The maximum shift of a host atom, outward shift of the neighbours and defect formation energy listed here for 9 oxygen vacancies are calculated values (r2SCAN, VASP 6.6.1).

```
crystal    crystal structure                                               defect  max. shift of a host atom (Å)  mean outward shift of neighbours (Å)  defect formation energy (eV)
ZrO2                P4_2/mnm                          O vacancy, cell of 23 atoms                          0.056                                  0.00                          7.26
Sr2ZrTiO6               I4/m            O vacancy (4-fold site), cell of 29 atoms                          0.117                                  0.05                          6.76
KTaO3       cubic perovskite                          O vacancy, cell of 34 atoms                          0.127                                  0.13                          6.45
MgZn5O6                   R3            O vacancy (site 3 of 4), cell of 23 atoms                          0.198                                 -0.13                          4.77
MgZnO2                  R-3m                          O vacancy, cell of 27 atoms                          0.243                                 -0.07                          5.70
IrRuO4               P-42_1m  O vacancy (next to 2 Ir and 1 Ru), cell of 23 atoms                          0.244                                 -0.14                          3.70
Mg2ZnO3               P2_1/m  O vacancy (next to 5 Mg and 1 Zn), cell of 23 atoms                          0.512                                 -0.02                          6.58
SiGeO4                    Pc            O vacancy (site 4 of 4), cell of 23 atoms                          0.517                                 -0.27                          3.23
LiHO                       –                   O vacancy, sheet, cell of 23 atoms                          1.018                                 -1.02                          4.30
```

A larger outward shift of the neighbours generally goes with a smaller maximum shift of a host atom here, though not in every case. The tendency fails for the O vacancy in KTaO3 compared with the O vacancy in ZrO2. Its outward shift of the neighbours is larger (0.13 Å against 0.00 Å), but its maximum shift of a host atom is larger (0.127 Å against 0.056 Å). No crystal in the table exceeds the O vacancy in LiHO in maximum shift of a host atom (1.018 Å), and none falls below the O vacancy in ZrO2 (0.056 Å).

The energies refer to neutral defects and to atoms taken from or returned to the pure elements.